## Computed volumes per atom for crystals of space group Pmm2

Calculated values of volumes per atom for 18 crystals of space group Pmm2 are collected in the table. The calculations used rVV10 in the unnamed code. The mean atomic mass is not a result of the calculations but follows directly from the formula.

| crystal | mean atomic mass (u) | volume per atom (Å³) |
|---|---|---|
| CrCoS2Br2 | 55.81 | 21.3 |
| TiPtMo2Te8 | 121.30 | 27.0 |
| Ca2NbBiO6 | 47.80 | 16.8 |
| NaSbTeS | 76.10 | 27.6 |
| TiTaMo2Se8 | 87.71 | 22.0 |
| SnPbO2 | 89.48 | 19.8 |
| HfSi2GeO8 | 36.27 | 10.8 |
| MnAlCl2O2 | 30.80 | 15.8 |
| Cr3InCl4O4 | 39.72 | 17.0 |
| TiCrCl2O2 | 33.79 | 16.6 |
| ReMo3Se8 | 92.15 | 21.3 |
| HfTi2GeSe8 | 81.55 | 25.2 |
| KSbTeS | 80.13 | 31.7 |
| PtMo3Te8 | 125.31 | 26.9 |
| TlSbTeS | 121.45 | 29.7 |
| ScTaPb2O6 | 73.63 | 14.1 |
| NbWMo2Se8 | 91.70 | 21.7 |
| WMo3Te8 | 124.37 | 26.6 |

Crystals with a larger volume per atom mostly have a higher mean atomic mass as well, though not without exceptions. Compare NaSbTeS with ReMo3Se8: NaSbTeS has the larger volume per atom, 27.6 Å³ against 21.3 Å³, and still its mean atomic mass (76.10 u) is lower than that of ReMo3Se8 (92.15 u). KSbTeS shows the largest volume per atom here (31.7 Å³), HfSi2GeO8 the smallest (10.8 Å³).